## Calculated outward shift of the neighbours and maximum gap near the Fermi level of oxygen vacancies

The table below lists the outward shift of the neighbours and maximum gap near the Fermi level of 12 oxygen vacancies, calculated with PBE in CP2K 2026.2.

\begin{tabular}{lrrrr}
\hline
crystal & crystal structure & defect & mean outward shift of neighbours (Å) & max. gap near the Fermi level (eV) \\
\hline
MgZn5O6 & P3m1 & O vacancy (site 6 of 6), cell of 35 atoms & -0.053 & 0.6 \\
SnO2 & P4\_2/mnm & O vacancy, cell of 23 atoms & -0.033 & 0.8 \\
HfSnO4 & Cmmm & O vacancy (next to 1 Hf and 2 Sn), cell of 23 atoms & -0.056 & 0.9 \\
GeO2 & P4\_2/mnm & O vacancy, cell of 23 atoms & -0.028 & 1.0 \\
ZrTi2Pb3O9 & Pmm2 & O vacancy (site 5 of 6), cell of 29 atoms & 0.008 & 1.1 \\
HfTiPb2O6 & P4mm & O vacancy (next to 1 Hf and 1 Ti), cell of 29 atoms & 0.092 & 1.2 \\
SiGeSn2O8 & Cmm2 & O vacancy (site 4 of 4), cell of 23 atoms & 0.008 & 1.2 \\
ZrTiPb2O6 & Pmm2 & O vacancy (next to 2 Ti), cell of 29 atoms & 0.223 & 1.3 \\
HfSiSn2O8 & Cmm2 & O vacancy (site 1 of 4), cell of 23 atoms & -0.100 & 1.6 \\
HfTi3O8 & Pm & O vacancy (site 5 of 8), cell of 23 atoms & -0.034 & 2.3 \\
BaZr2PbO6 & Amm2 & O vacancy (6-fold site), cell of 29 atoms & 0.043 & 2.6 \\
SiO2 & C2/c & O vacancy (site 3 of 5), cell of 23 atoms & -0.210 & 4.6 \\
\hline
\end{tabular}

The largest outward shift of the neighbours in the table belongs to the O vacancy in ZrTiPb2O6 (0.223 Å), the smallest to the O vacancy in SiO2 (-0.210 Å). The outward shift of the neighbours and the maximum gap near the Fermi level show no clear relation in this table. The mean outward shift of the neighbours is 0.091 Å among the 4 crystals that contain lead and -0.063 Å among the others.